### Volume per atom, density and density of states near the Fermi level for a set of crystals that contain nitrogen

For 16 crystals that contain nitrogen, the volume per atom, density and density of states near the Fermi level were calculated with PBEsol, using Quantum ESPRESSO 7.5, and are given in the following table. Mean atomic masses are included for reference. They are fixed by the formula and are not calculated quantities.

```
crystal,structure,mean atomic mass (u),volume per atom (Å³),density (g/cm³),DOS within 0.2 eV of the Fermi level (states/eV per atom)
VN,zinc blende,32,10.5,5.127,0.98
WMo2N3,P-6m2,70,10.0,11.606,0.53
ZrTa4N5,P-6m2,89,10.9,13.527,0.22
Ta2V3CN4,Cm,58,9.5,10.232,0.46
In2CN,R-3m,64,13.0,8.168,0.35
ZrHfVN3,I4mm,60,10.8,9.313,0.51
TaNbN,P4/nmm,96,12.8,12.421,0.54
Ti3Nb2C2N3,Imm2,40,10.0,6.545,0.39
NbV2N3,P-3m1,39,9.1,7.171,0.72
Nb2MoCN2,P-6m2,54,10.6,8.440,0.31
Ti4MoN5,P-6m2,36,9.6,6.207,0.75
HfTi3N4,Cmmm,47,9.9,7.951,0.40
GaInN2,P-6m2,53,13.1,6.724,0.02
NbV3N4,Pm-3m,38,9.1,6.912,0.81
Ta2CrCN2,P-6m2,76,10.0,12.575,0.45
In5Sb3N2,R3m,97,25.8,6.221,0.22
```

The mean atomic mass and the density tend to rise together across the table. A counterexample is provided by In5Sb3N2 and Ta2V3CN4. The mean atomic mass is 97 u for In5Sb3N2 and 58 u for Ta2V3CN4, so that of In5Sb3N2 is higher. The density is 6.221 g/cm³ for In5Sb3N2 and 10.232 g/cm³ for Ta2V3CN4, so that of In5Sb3N2 is lower. Although the atoms of In5Sb3N2 are heavier, it is the less dense of the two, because they occupy more room: 25.8 Å³ per atom, against 9.5 Å³ for Ta2V3CN4. Density being mean atomic mass divided by volume per atom, this accounts for the difference completely. A mean density of 12.189 g/cm³ is found for the 4 crystals that contain tantalum, and one of 7.532 g/cm³ for the rest.